## Crystals that contain indium: shear modulus and mean nearest-neighbour distance

The table lists 14 crystals that contain indium with their shear modulus and mean nearest-neighbour distance. We calculate all values with r2SCAN+D3(BJ)-ATM in the unnamed plane-wave code.

| crystal | structure | shear modulus (GPa) | mean nearest-neighbour distance (Å) |
|---|---|---|---|
| InSe | P-6m2 | 14.5 | 2.65 |
| AlGaIn4N6 | Cm | 71.8 | 2.01 |
| In2SeS | P3m1 | 15.3 | 2.58 |
| In4SbAsP2 | Pmm2 | 29.3 | 2.61 |
| In2TeS | P3m1 | 13.8 | 2.69 |
| In3AsP2 | Imm2 | 32.6 | 2.56 |
| InAs | zinc blende | 29.0 | 2.63 |
| GaIn2N3 | Cm | 69.7 | 2.03 |
| InSb | zinc blende | 22.8 | 2.83 |
| In4SbAs3 | P-43m | 25.8 | 2.67 |
| GaIn3SbAs3 | Amm2 | 28.3 | 2.60 |
| In2SbP | P-4m2 | 26.9 | 2.65 |
| In4SbN3 | P-43m | 28.4 | 2.29 |
| GaIn3BiAs3 | Amm2 | 23.9 | 2.62 |

The shear modulus ranges from 13.8 GPa for In2TeS to 71.8 GPa for AlGaIn4N6. Crystals with a larger mean nearest-neighbour distance mostly have a lower shear modulus. An exception is InAs against In2SeS. Its mean nearest-neighbour distance is larger (2.63 Å against 2.58 Å), yet its shear modulus is higher (29.0 GPa against 15.3 GPa). The 3 crystals that contain nitrogen have a mean shear modulus of 56.6 GPa. The others have a mean of 23.8 GPa.